Calculated values of mean nearest-neighbour distance, shear modulus and elastic constant C11 across crystals that contain zirconium

Using r2SCAN+rVV10 as implemented in VASP, we computed the mean nearest-neighbour distance, shear modulus and elastic constant C11 of 14 crystals that contain zirconium. The table below summarizes these values.

| crystal | structure | mean nearest-neighbour distance (Å) | shear modulus (GPa) | C11 (GPa) |
|---|---|---|---|---|
| ZrC | rock salt | 2.35 | 175 | 486.23 |
| ZrO2 | fluorite | 2.20 | 117 | 563.73 |
| BaZrO3 | cubic perovskite | 2.28 | 104 | 331.04 |
| ZrGeN2 | R-3m | 2.29 | 102 | 323.90 |
| ZrNi3 | Cu3Au type | 2.62 | 68 | 273.96 |
| ZrGeO4 | I-4m2 | 1.93 | 59 | 338.10 |
| ZrSi | rock salt | 2.70 | 50 | 270.59 |
| ZrHfO4 | I-4m2 | 2.06 | 43 | 371.33 |
| ZrC | zinc blende | 2.20 | 40 | 183.97 |
| ZrCd3 | Cu3Au type | 3.09 | 35 | 111.77 |
| ZrCu | CsCl type | 2.81 | 28 | 150.75 |
| ZrSe2 | CdI2 type | 2.69 | 23 | 117.79 |
| ZrS2 | P6_3mc | 2.57 | 22 | 141.05 |
| ZrIn3 | Cu3Au type | 3.15 | 22 | 105.31 |

In general, the elastic constant C11 is higher where the shear modulus is higher, although the trend is not strict. An exception is ZrGeN2: its shear modulus is higher than that of ZrHfO4 (102 GPa against 43 GPa), yet its elastic constant C11 is lower (323.90 GPa against 371.33 GPa). Another case that runs against the trend involves ZrCd3 and ZrS2. Although the shear modulus of ZrCd3 is higher (35 GPa versus 22 GPa), its elastic constant C11 (111.77 GPa) is lower than that of ZrS2 (141.05 GPa).